## Calculated distance to the site's neighbours and change in volume per atom of point defects in crystals that contain antimony

The table lists the distance to the site's neighbours and change in volume per atom of 20 point defects in crystals that contain antimony, calculated with PET-MAD-S 1.6 in UPET.

```
crystal      crystal structure                                                                defect  mean distance to neighbours (Å)  change in volume (%)
AlGa2SbP2                 P3m1                                            Sn-doped, cell of 24 atoms                             2.55                 3.037
AlGa2SbAs2                Imm2                                            Mg-doped, cell of 30 atoms                             2.59                 0.925
Si3Sb4                   I-43d                                                              8.33% Ga                             2.68                 0.698
BaCdSbF                 P4/nmm                                                              12.5% Te                             3.06                 0.695
GaInSbP                   P3m1                      25% Si, −2.4% biaxial strain in the (0001) plane                             2.50                 0.570
InAlSb2                   P3m1  Sn-doped, −1.2% biaxial strain in the (0001) plane, cell of 36 atoms                             2.85                 0.519
Ga2SbP                    P3m1                                            Te-doped, cell of 36 atoms                             2.69                 0.480
Al3In3Sb5As               Pmm2                                            Sn-doped, cell of 24 atoms                             2.75                 0.476
Al2Ga4SbAs5                 Pm                                            Te-doped, cell of 48 atoms                             2.69                 0.182
Ga2SbAs                    R3m                                                              14.3% Sn                             2.57                -0.048
Mo3Sb7                   Im-3m                                                              7.14% Cd                             3.00                -0.196
AlGaInSb3                 P3m1    Cd-doped, +1% biaxial strain in the (0001) plane, cell of 24 atoms                             2.78                -0.213
Ag3Sb                     Pmm2                                                              8.33% Zn                             3.01                -0.273
In4Sb3As                 P-43m                                            Si-doped, cell of 32 atoms                             2.60                -0.405
In5Sb3As2                  R3m                                                              6.67% Mg                             2.71                -0.539
La4BiSb                   I4mm                                            Si-doped, cell of 30 atoms                             3.27                -0.936
Al2InSb3                  P3m1                                                              16.7% Zn                             2.62                -1.223
Ga3In2Sb5                  R3m                                                                 5% Ge                             2.53                -1.382
AlGaSbP                    R3m                                            Ge-doped, cell of 32 atoms                             2.41                -1.385
CaMg2Sb2                 P-3m1                                                                25% Ge                             2.92                -3.211
```

The distance to the site's neighbours ranges from 2.41 Å for Ge-doped AlGaSbP to 3.27 Å for Si-doped La4BiSb. Distance to the site's neighbours and change in volume per atom show no consistent trend with respect to each other here. Crystals that contain gallium, 9 in total, average 2.59 Å in distance to the site's neighbours. The remaining crystals average 2.86 Å. A similar distance to the site's neighbours does not imply a similar change in volume per atom: Sn-doped AlGa2SbP2 has 2.55 Å and 3.037 %, Ga2SbAs with 14.3% Sn has 2.57 Å and -0.048 %.